In the table, calculated values of the band gaps are given for 18 crystals of space group R3m that contain phosphorus. The calculations were performed with VASP 6.6.1 at the TASK level. The calculations were based on structures relaxed in advance with r2SCAN. The mean atomic mass was determined from the formula of each crystal, not from the calculations.

```
crystal     band gap (eV)  mean atomic mass (u)
In5SbAs3P             0.0                 95.16
In7As3P4              1.0                 82.31
In4AsP3               1.3                 78.39
In5As2PN2             0.0                 78.29
Ga5SbAs3P             0.6                 72.61
Al3GaSb3P             1.2                 68.37
Ga2In5P7              1.4                 66.45
Ga7As3P4              1.9                 59.77
AlGa3As2P2            2.1                 55.99
Ga4AsP3               2.2                 55.84
Al2SbP                1.4                 51.67
Al5SbAs3P             1.2                 51.24
B5SbAs3P              0.8                 43.16
Al7As3P4              2.1                 38.40
Al4AsP3               2.2                 34.47
Al5As2PN2             0.4                 34.37
AlB3As2P2             0.0                 33.90
B4AsP3                1.3                 26.39
```

The mean atomic mass and the band gap appear to be unrelated within this set. The mean atomic mass of In4AsP3, 78.39 u, is close to that of In5As2PN2, 78.29 u. The band gap, however, is 1.3 eV for In4AsP3 and 0.0 eV for In5As2PN2. Whether all of these crystals can be made is not shown by calculations of this kind, and some of them exist only on paper.